Computed net spin moment per atom and formation energy of crystals that contain zinc

For 11 crystals that contain zinc, the table gives the net spin moment per atom and formation energy calculated with PBE+U in VASP. The column for mean atomic mass is derived from the formula alone.

```
crystal               mean atomic mass (u)  net moment per atom (μB)  formation energy (eV/atom)
V2ZnPb3O9 (P-3m1)                       62                      0.00                       -1.90
ZnGaCoO4 (Imma)                         37                      0.00                       -1.83
MnZn3P2O9 (C2/m)                        30                      0.00                       -2.33
Mn2ZnGe2O7 (P-42_1m)                    36                      0.00                       -1.93
Eu4Zn3Si5 (P-6m2)                       79                      0.00                       -0.43
ZnFeAgF6 (P321)                         38                      0.18                       -2.29
ScZn3CrO6 (R3m)                         35                      0.27                       -2.32
V8Zn3CoO16 (P1)                         33                      0.46                       -2.33
MnZnCr3O8 (P6_3mc)                      31                      0.85                       -1.99
Eu2Zn2P3 (C2/m)                         75                      2.00                       -0.83
Eu2Zn3Ir (P6_3/mmc)                    115                      2.39                       -0.34
```

A mean net spin moment per atom of 1.46 μB is found for the 3 crystals that contain europium, against 0.22 μB for the others. For this set of crystals, mean atomic mass and net spin moment per atom vary without any clear connection.